# Calculated bulk modulus, mean nearest-neighbour distance and transverse speed of sound of crystals of space group P4/mmm

The bulk modulus, mean nearest-neighbour distance and transverse speed of sound of 9 crystals of space group P4/mmm were calculated with PET-OMAD-S. The program was UPET. The results are in the table.

| crystal | bulk modulus (GPa) | mean nearest-neighbour distance (Å) | transverse speed of sound (km/s) |
|---|---|---|---|
| YMg2SbC | 78.69 | 2.4441 | 3.62 |
| Sc5GaP6 | 95.13 | 2.6063 | 3.56 |
| TiTaNbAl5 | 119.99 | 2.7726 | 3.44 |
| Ta3NbC4 | 298.78 | 2.2079 | 3.41 |
| ZrAl | 104.77 | 2.9757 | 3.18 |
| TaCu | 176.66 | 2.7264 | 2.14 |
| GePbSe2 | 54.38 | 2.9370 | 1.89 |
| CaTl2Sn | 40.80 | 3.3260 | 1.34 |
| TaNb | 161.20 | 2.8357 | 1.31 |

- Crystals with a higher transverse speed of sound mostly have a smaller mean nearest-neighbour distance.
- Compare Sc5GaP6 and Ta3NbC4. The transverse speed of sound is higher for Sc5GaP6, 3.56 km/s against 3.41 km/s. Still, the mean nearest-neighbour distance of Sc5GaP6 is larger, 2.6063 Å against 2.2079 Å.
- Compare TiTaNbAl5 with Ta3NbC4. The transverse speed of sound is almost equal, 3.44 km/s and 3.41 km/s. But the mean nearest-neighbour distance is 2.7726 Å for TiTaNbAl5 and 2.2079 Å for Ta3NbC4.
- CaTl2Sn has the largest mean nearest-neighbour distance in the table, 3.3260 Å. The smallest mean nearest-neighbour distance belongs to Ta3NbC4, with 2.2079 Å.